Crystals of space group I4/mmm: mean nearest-neighbour distance, maximum atomic spin moment, density and formation energy

For this exercise I calculated the mean nearest-neighbour distance, maximum atomic spin moment, density and formation energy of 12 crystals of space group I4/mmm with PBE, running VASP 6.6.1, and collected the results in the table below.

```
crystal        mean nearest-neighbour distance (Å)  max. spin moment of an atom (μB)  density (g/cm³)  formation energy (eV/atom)
GdMn2Ge2                                     2.562                              6.74             8.03                      −0.481
K2MgCrF6                                     2.159                              3.67             3.10                      −2.886
SrMnBiAs                                     2.917                              3.65             6.63                      −0.571
MnNi2Pd                                      2.616                              3.55             9.08                      −0.063
MnFe3Ni4                                     2.528                              3.01             8.27                      −0.033
Nb2CrN3                                      2.110                              2.69             7.54                      −0.813
Ga2FeNi5N2                                   2.049                              2.02             7.88                      −0.157
ZnFeRuGe                                     2.530                              1.64             9.22                      −0.001
Al2Co2Pt                                     2.511                              1.28             9.50                      −0.547
Ni2Pd                                        2.516                              0.72             9.93                       0.033
BaCo2As2                                     2.550                              0.49             6.72                      −0.609
Sr4Ti2NbSnO12                                2.161                              0.18             5.43                      −2.831
```

The formation energy ranges from −2.886 eV/atom for K2MgCrF6 up to 0.033 eV/atom for Ni2Pd. On the whole, formation energy rises with density in this table, though not in every case. There are exceptions, such as Al2Co2Pt and MnFe3Ni4: Al2Co2Pt has the higher density (9.50 g/cm³ against 8.27 g/cm³), yet its formation energy is lower (−0.547 eV/atom against −0.033 eV/atom). A mean formation energy of −0.055 eV/atom holds for the 4 crystals that contain nickel, and one of −1.092 eV/atom for all others. Keep in mind that PBE tends to give slightly larger volumes than measured, so the densities here are slightly too low.